## Computed density, minimum optical phonon frequency and lattice parameter a for crystals of space group P4/mmm that contain oxygen

For 12 crystals of space group P4/mmm that contain oxygen, the density, minimum optical phonon frequency and lattice parameter a were calculated with r2SCAN, using VASP. The results are given in the following table.

```
crystal,density (g/cm³),min. optical phonon at Γ (cm⁻¹),a (Å)
MgScNO,3.9,254,3.12
InP2BrO4,5.1,-463,3.51
BaSrO2,5.4,-53,3.82
SrCuO2,5.7,152,3.92
InSb2BrO4,6.6,58,3.74
TiPbSO2,6.9,-314,3.95
TiPbSeO2,7.4,-373,3.99
TiPbTeO2,7.4,-440,4.10
BaPbO2,8.0,-268,3.82
InBi2BrO4,8.3,37,3.83
SrAuO2,8.7,69,4.23
ScTaPb2O6,9.1,-145,4.06
```

Among these crystals, InP2BrO4 had the lowest minimum optical phonon frequency (−463 cm⁻¹) and MgScNO the highest (254 cm⁻¹). Ordering the crystals by minimum optical phonon frequency did not bring their lattice parameter a into any evident pattern. For the rest of the table the mean minimum optical phonon frequency was −40 cm⁻¹, whereas for the 3 crystals that contain titanium it was −376 cm⁻¹. Negative entries in the phonon frequency table represented imaginary frequencies. Their presence showed that the structure was unstable in this form.